**Crystals of three elements: band gap and effective electron mass**

The table lists band gap and effective electron mass for 7 crystals of three elements, calculated with LDA in Quantum ESPRESSO 7.5. Before these runs, each structure was relaxed with r2SCAN+D3(BJ). Mean atomic mass is taken from the formula alone.

```
crystal   structure  band gap (eV)  electron mass (mₑ)  mean atomic mass (u)
ZrMo2O8        C2/m          2.895               0.968                 37.37
ZrNCl          R-3m          1.711               0.870                 46.89
Al2SeS           Cm          1.319               0.454                 41.25
MgSn5O6          Pm          0.953               0.482                 59.49
SiGeS4       I4_1/a          0.892               0.335                 38.16
La2GeBr2       R-3m          0.351               0.326                102.05
La2GeI2        R-3m          0.324               0.330                120.85
```

Band gap tends to be larger where effective electron mass is larger. One exception: the effective electron mass of MgSn5O6 is larger than that of Al2SeS, 0.482 mₑ against 0.454 mₑ, yet its band gap, 0.953 eV, is smaller than 1.319 eV. The largest effective electron mass belongs to ZrMo2O8 (0.968 mₑ), the smallest effective electron mass to La2GeBr2 (0.326 mₑ).